Calculated values of volumes per atom for 6 crystals that contain magnesium are collected in the table. The calculations used MACE-MPA-0 in MACE 0.3.16. Mean atomic masses are taken from the formula and are not results of the calculations.

| crystal | structure | mean atomic mass (u) | volume per atom (Å³) |
|---|---|---|---|
| Mg2ZnO3 | Pmmm | 27 | 9.83 |
| Mg3ZnO4 | R3m | 25 | 9.87 |
| MgSnN2 | Pna2_1 | 43 | 14.36 |
| Mg2Zn2SeS3 | Pm | 44 | 22.62 |
| Mg3Zn2CdTe6 | P31m | 90 | 33.37 |
| BaMg2 | P6_3/mmc | 62 | 33.71 |

The mean atomic mass and the volume per atom tend to rise together: a crystal whose mean atomic mass is higher usually has a larger volume per atom. Against the trend, the volume per atom of Mg2ZnO3 (9.83 Å³) is smaller than that of Mg3ZnO4 (9.87 Å³), even though the mean atomic mass of Mg2ZnO3 is higher, 27 u against 25 u. Of the crystals in the table, BaMg2 has the largest volume per atom, 33.71 Å³, and Mg2ZnO3 the smallest volume per atom, 9.83 Å³.